## Elemental crystals: calculated Poisson's ratio and volume per atom

In a series of UPET 0.3.1 calculations with PET-OMat-S, the Poisson's ratio and volume per atom were determined for 9 elemental crystals, and the table summarizes the outcome.

```
crystal       Poisson's ratio  volume per atom (Å³)
Be (hcp)                0.109                 7.837
Ni (I4/mmm)             0.304                10.861
Re (fcc)                0.295                15.107
Li (hcp)                0.346                20.110
Li (bcc)                0.369                20.153
Si (diamond)            0.219                20.423
Zr (hcp)                0.355                23.401
Sb (bcc)                0.372                27.272
Na (bcc)                0.351                36.934
```

- As a rule, though not without exceptions, the crystals with a larger volume per atom are also those with a higher Poisson's ratio.
- One pair that departs from this trend is Si and Ni. Although the volume per atom of Si is larger (20.423 Å³ compared with 10.861 Å³), its Poisson's ratio of 0.219 is lower than the 0.304 found for Ni.
- A second departure from this tendency appears for Na and Li (bcc): although Na has the larger volume per atom (36.934 Å³ against 20.153 Å³), its Poisson's ratio of 0.351 is lower than the 0.369 found for Li (bcc).
- The Poisson's ratio of Sb, 0.372, is the highest in the set, whereas that of Be, 0.109, is the lowest.